## Band gaps across crystals that contain fluorine

We calculated the band gaps of 9 crystals that contain fluorine with r2SCAN, using VASP, and collected the results in the table below. Relaxation of the structures was done separately, with PBEsol. The mean atomic mass is set by the formula alone, not by the calculations.

| crystal | structure | mean atomic mass (u) | band gap (eV) |
|---|---|---|---|
| SnSbF | P-6m2 | 86.49 | 0.00 |
| PbF2 | rutile | 81.73 | 4.02 |
| AlPbS2F | P4/mmm | 63.46 | 0.65 |
| TiTl2F6 | P-3m1 | 63.40 | 3.89 |
| Ca2SbF | P4/mmm | 55.23 | 0.36 |
| ZnPtF6 | R-3 | 46.81 | 2.64 |
| Sr2ClF3 | Pn-3m | 44.61 | 6.57 |
| SrF2 | Pnma | 41.87 | 8.23 |
| Li4CuAsF3 | P6/mmm | 24.80 | 0.00 |

The mean atomic mass and the band gap show no clear relation in this table.